Crystals of two elements: effective electron mass and band gap

We now look at 10 crystals of two elements. Their effective electron mass and band gap, as given below, come from LDA calculations carried out in FLEUR. The crystal structures used here had been relaxed beforehand with PBEsol.

```
crystal             electron mass (mₑ)  band gap (eV)
SiO2 (I4_1/amd)                    0.4          6.044
BaCl2 (Pnma)                       0.7          4.752
HfO2 (I4_1/amd)                    0.6          4.283
ZrO2 (I4_1/amd)                    0.6          3.849
TiO2 (I4_1/amd)                    0.5          2.035
SrSe (rock salt)                   0.4          1.982
ZnS (zinc blende)                  0.2          1.964
GaP (zinc blende)                  0.3          1.432
ZnSe (zinc blende)                 0.1          1.096
Li3Sb (Fm-3m)                      0.4          0.743
```

Crystals with a larger band gap mostly have a larger effective electron mass as well, although this is a tendency rather than a strict rule. Compare SiO2 with ZrO2. Although the band gap of SiO2 (6.044 eV) is larger than that of ZrO2 (3.849 eV), the effective electron mass of SiO2 (0.4 mₑ) is smaller than that of ZrO2 (0.6 mₑ). Averaged over the 4 crystals that contain oxygen, the effective electron mass is 0.5 mₑ, compared with 0.3 mₑ for the remaining crystals.